## On the maximum shift of a host atom and density of states near the Fermi level of germanium interstitials

For 9 germanium interstitials I calculated the maximum shift of a host atom and density of states near the Fermi level with PBE, using GPAW 26.7.0, and the following table sets out the results.

| crystal | crystal structure | defect | max. shift of a host atom (Å) | DOS within 0.4 eV of the Fermi level (states/eV per atom) |
|---|---|---|---|---|
| Si4GeC3 | P-43m | Ge interstitial, cell of 33 atoms | 1.765 | 0.10 |
| Si2GeC | P-4m2 | Ge interstitial, cell of 33 atoms | 1.145 | 0.19 |
| Si4Ge2SnC3 | Cm | Ge interstitial, cell of 31 atoms | 2.040 | 0.19 |
| Si2Ge3Sn | P3m1 | Ge interstitial, cell of 25 atoms | 1.794 | 0.20 |
| Ge3C | P3m1 | Ge interstitial, cell of 33 atoms | 1.704 | 0.20 |
| Si7Ge | R3 | Ge interstitial, cell of 33 atoms | 1.061 | 0.23 |
| GeSn7 | P-43m | Ge interstitial, cell of 33 atoms | 0.122 | 0.24 |
| GeAs | I4mm | Ge interstitial, cell of 33 atoms | 0.560 | 0.30 |
| Ge | Pm-3m | Ge interstitial, cell of 33 atoms | 0.321 | 0.44 |

At one end of the range in density of states near the Fermi level stands the Ge interstitial in Ge with 0.44 states/eV per atom, at the other the Ge interstitial in Si4GeC3 with 0.10 states/eV per atom. If I compare two crystals from the table, the one with the higher density of states near the Fermi level more often than not has the smaller maximum shift of a host atom. Compare the Ge interstitial in Si2Ge3Sn and the Ge interstitial in Si2GeC. The density of states near the Fermi level is 0.20 states/eV per atom for the Ge interstitial in Si2Ge3Sn and 0.19 states/eV per atom for the Ge interstitial in Si2GeC, the maximum shift of a host atom 1.794 Å and 1.145 Å. Here the crystal with the higher density of states near the Fermi level has the larger maximum shift of a host atom, contrary to the trend.